Below we give the minimum optical phonon frequency and elastic constant C44 for 16 crystals that contain oxygen, as calculated with SevenNet-0 in SevenNet 0.13.0.

```
crystal    structure  min. optical phonon at Γ (cm⁻¹)  C44 (GPa)
CdPbO3           R-3                               79       26.5
YInO3            R32                              127       56.1
TiCrPb2O6     P4/mmm                             −136       73.2
SrRuO3        P4/mbm                               73       56.1
Ca4HfO6         R-3c                               86       41.6
ZnCdO2          P3m1                               67       20.2
Sr2ZrMnO6     P4/mmm                              −96       64.6
LuGaO3           R-3                              113       68.0
KBa4P3O       I4/mcm                               43        9.7
Sr2TiPbO6      Fm-3m                             −159       54.9
Sr2HfCrO6      Fm-3m                             −109       65.9
BaNaNb2O6     P4/mmm                               59       67.1
Cd4SiGeO8        I-4                               54       32.8
Hf2FeNiO6         R3                               99       22.0
La5YO9            R3                               62       47.8
ZrHfGe2O8        I-4                              128       66.3
```

Of all entries, ZrHfGe2O8 shows the highest minimum optical phonon frequency, at 128 cm⁻¹, while Sr2TiPbO6 shows the lowest minimum optical phonon frequency, at −159 cm⁻¹. No systematic connection between elastic constant C44 and minimum optical phonon frequency appears in these data.

The minimum optical phonon frequency separates Sr2HfCrO6 (−109 cm⁻¹) from ZrHfGe2O8 (128 cm⁻¹), even though their elastic constant C44 nearly matches (65.9 GPa and 66.3 GPa). Averaged over the 4 crystals that contain strontium, the minimum optical phonon frequency is −73 cm⁻¹. The other crystals give a mean of 65 cm⁻¹. The table reports imaginary frequencies with a minus sign. A structure with such a frequency is not stable in the form we consider.